### Values of Poisson's ratio, mean nearest-neighbour distance and estimated Vickers hardness in crystals that contain carbon

The table lists the Poisson's ratio, mean nearest-neighbour distance and estimated Vickers hardness of 6 crystals that contain carbon. All values come from calculations with SevenNet-l3i5 in SevenNet 0.13.0.

```
crystal     structure  Poisson's ratio  mean nearest-neighbour distance (Å)  estimated Vickers hardness (GPa)
Si4SnC5           I-4            0.234                                1.926                              18.6
SiC       zinc blende            0.238                                1.897                              18.9
Si3GeC2          Imm2            0.248                                2.018                              10.8
Si9C            I-4m2            0.294                                2.256                               7.2
Si16GeC3           P1            0.308                                2.118                               6.7
Si6SnC          P-42m            0.326                                2.142                               5.5
```

- Si6SnC shows the highest Poisson's ratio in the table, at 0.326, while Si4SnC5 shows the lowest Poisson's ratio, at 0.234.
- Crystals with a higher Poisson's ratio tend to have a lower estimated Vickers hardness, though not in every case.
- One exception involves SiC and Si4SnC5. The Poisson's ratio of SiC (0.238) exceeds that of Si4SnC5 (0.234), while its estimated Vickers hardness (18.9 GPa) is higher than that of Si4SnC5 (18.6 GPa).